Formation energy, density and volume per atom across crystals of space group Pnma

The following table covers 8 crystals of space group Pnma and gives their formation energy, density and volume per atom as calculated with PBEsol in VASP. The mean atomic mass column reflects the formula of each crystal, not a computed value.

| crystal | mean atomic mass (u) | formation energy (eV/atom) | density (g/cm³) | volume per atom (Å³) |
|---|---|---|---|---|
| Pd3P | 87.56 | -0.53 | 10.2 | 14.3 |
| CrNiO4 | 29.11 | -1.41 | 4.3 | 11.2 |
| SnPbO3 | 74.78 | -1.50 | 9.2 | 13.5 |
| Cs2Te | 131.14 | -1.03 | 4.3 | 50.4 |
| HfPbO3 | 86.74 | -2.66 | 10.6 | 13.6 |
| YScO3 | 36.37 | -3.67 | 5.0 | 12.1 |
| Ni2Si | 48.49 | -0.63 | 7.6 | 10.6 |
| Pt3B | 149.01 | -0.18 | 19.1 | 13.0 |

Cs2Te has the largest volume per atom in the table, at 50.4 Å³, and Ni2Si the smallest, at 10.6 Å³. In general, where the mean atomic mass is higher, the volume per atom is larger too. The trend fails for Pt3B against Pd3P: Pt3B leads in mean atomic mass (149.01 u against 87.56 u), but its volume per atom is smaller (13.0 Å³ against 14.3 Å³).